Calculations with optB88-vdW, run in CP2K, supplied the density of states near the Fermi level and mean nearest-neighbour distance of the 11 crystals of space group C2/m collected in the table below.

| crystal | DOS within 0.2 eV of the Fermi level (states/eV per atom) | mean nearest-neighbour distance (Å) |
|---|---|---|
| HfTeSe | 0.078 | 2.7537 |
| Sr2Zr2GaIr4 | 0.565 | 2.7186 |
| TiTaAl6 | 0.324 | 2.7134 |
| TiAl6W | 0.225 | 2.6950 |
| TiAl6Mo | 0.234 | 2.6945 |
| TiSn2Se6 | 0.327 | 2.6768 |
| Sr2Ti2GaIr4 | 0.622 | 2.6366 |
| BaNi2As2 | 0.706 | 2.5775 |
| TaPt2Se6 | 0.496 | 2.5673 |
| NiCu5 | 0.427 | 2.5503 |
| V2NiS4 | 0.758 | 2.3329 |

As a rule, crystals with a larger mean nearest-neighbour distance here have a lower density of states near the Fermi level, though the pattern is not without exceptions. The trend does not always hold. Sr2Zr2GaIr4 has a larger mean nearest-neighbour distance than TiAl6Mo (2.7186 Å against 2.6945 Å), yet its density of states near the Fermi level is higher: 0.565 states/eV per atom compared with 0.234 states/eV per atom. At one end of the range stands HfTeSe, whose mean nearest-neighbour distance of 2.7537 Å is the largest here. At the other end is V2NiS4, with 2.3329 Å.